# Table of density, volume per atom and Fermi velocity for crystals of space group P4/mmm

The following density, volume per atom and Fermi velocity of 11 crystals of space group P4/mmm were calculated with GPAW at the PBE level. The formula alone fixes the mean atomic mass, so this column is not a computed result.

```
crystal  mean atomic mass (u)  density (g/cm³)  volume per atom (Å³)  mean Fermi velocity (×10⁵ m/s)
In3Ag                   113.1             7.79                24.095                           9.773
LuIn2Si                 108.2             8.18                21.961                           7.374
TaVW2                   149.9            15.60                15.954                           5.518
CuRu2                    88.6             9.45                15.561                           3.723
AlTlNi2                  87.2             9.97                14.527                           6.487
AlCuPt2                 120.2            14.09                14.167                           5.897
HfCrFe2                  85.5            10.69                13.291                           2.041
ZrTaC2                   74.0            10.25                11.998                           7.385
AlCoCu2                  53.3             7.39                11.966                           3.405
HfMoN2                   75.6            11.42                10.991                           4.799
FeNiO2                   36.6             6.21                 9.801                           1.299
```

The mean atomic mass tends to follow the volume per atom: a larger volume per atom usually comes with a higher mean atomic mass. Compare In3Ag with TaVW2: the volume per atom is 24.095 Å³ against 15.954 Å³, while the mean atomic mass is 113.1 u against 149.9 u, so the mean atomic mass of In3Ag is lower despite its larger volume per atom. Among these crystals, the largest volume per atom belongs to In3Ag and the smallest volume per atom to FeNiO2.

Densities here are likely slightly too low, because PBE usually gives volumes slightly larger than measured.